## Table of work function and mean nearest-neighbour distance: films with (001) faces

Each of the 18 films with (001) faces below was calculated with PBEsol in CP2K, and the table gives the resulting work function and mean nearest-neighbour distance.

\begin{tabular}{lrrrr}
\hline
crystal & crystal structure & film & work function (eV) & mean nearest-neighbour distance (Å) \\
\hline
NiB(001) & Cmcm & 8.9 Å & 5.2 & 1.9285 \\
AlAs(001) & rock salt & 10.5 Å & 5.1 & 2.5753 \\
TaNi2(001) & I4/mmm & 15.6 Å & 5.1 & 2.5535 \\
TiIrSi2(001) & P2\_1/m & 18.1 Å & 5.0 & 2.4145 \\
NiP(001) & Pbca & 8.9 Å & 4.9 & 2.1970 \\
CoNiAs2(001) & Pnnm & 3.6 Å & 4.7 & 2.3272 \\
IrGe(001) & – & 9 Å, Ge at the surface & 4.6 & 2.4692 \\
TiSi2(001) & – & 7 Å, Si at the surface & 4.6 & 2.4609 \\
Al4CuRh(001) & – & 13 Å, Rh at the surface & 4.6 & 2.5521 \\
Hg2As3I(001) & C2/c & 16.6 Å & 4.3 & 2.6007 \\
Ag4Au3Sn8(001) & – & 10 Å, Ag at the surface & 4.3 & 2.7533 \\
Co2SiGe(001) & P2\_1 & 13.7 Å & 4.3 & 2.2950 \\
Al2Cu(001) & – & 13 Å, Cu at the surface & 4.2 & 2.6009 \\
InNi2(001) & – & 7 Å, Ni at the surface & 4.1 & 2.4020 \\
In4Au3Sn8(001) & – & 10 Å, In at the surface & 4.0 & 2.7642 \\
YNi(001) & Pnma & 5.5 Å & 3.0 & 2.5189 \\
HfN(001) & rock salt & 11.2 Å & 2.3 & 2.2046 \\
LaNiBN(001) & P4/nmm & 22.4 Å & 2.3 & 1.9005 \\
\hline
\end{tabular}

The largest mean nearest-neighbour distance in the set belongs to In4Au3Sn8(001) at 2.7642 Å, the smallest to LaNiBN(001) at 1.9005 Å. Knowing the mean nearest-neighbour distance of a crystal in this set says little about its work function. Compare NiP(001) and HfN(001). Their mean nearest-neighbour distances nearly match (2.1970 Å against 2.2046 Å), while their work functions are clearly apart (4.9 eV against 2.3 eV).